Listed below are the maximum zone-centre phonon frequency without LO shift, minimum optical phonon frequency and mean nearest-neighbour distance of 8 crystals of space group P2/m. The values were calculated with SevenNet at the SevenNet-0 level.

| crystal | max. phonon at Γ, no LO shift (cm⁻¹) | min. optical phonon at Γ (cm⁻¹) | mean nearest-neighbour distance (Å) |
|---|---|---|---|
| Cu5Pt3 | 236.21 | 37.69 | 2.612 |
| CoAuSb4 | 202.65 | 34.01 | 2.557 |
| Al6CoCu4Ru | 432.37 | -59.58 | 2.467 |
| Si5Ge | 404.30 | 88.80 | 2.372 |
| Li2VInO4 | 507.18 | 69.00 | 2.140 |
| ScInO3 | 580.25 | -35.58 | 2.101 |
| ZrHf3O8 | 732.54 | 72.24 | 2.100 |
| Li2CoGeO4 | 549.33 | -61.25 | 2.000 |

The mean nearest-neighbour distances range from 2.000 Å for Li2CoGeO4 to 2.612 Å for Cu5Pt3. A broad inverse correlation between mean nearest-neighbour distance and maximum zone-centre phonon frequency without LO shift is observed, with a larger mean nearest-neighbour distance mostly going together with a lower maximum zone-centre phonon frequency without LO shift. One counterexample is found in Cu5Pt3, whose mean nearest-neighbour distance is larger than that of CoAuSb4 (2.612 Å against 2.557 Å) while its maximum zone-centre phonon frequency without LO shift is higher (236.21 cm⁻¹ against 202.65 cm⁻¹). A negative frequency in the table is to be read as an imaginary one, and it signifies that the structure is unstable in this form.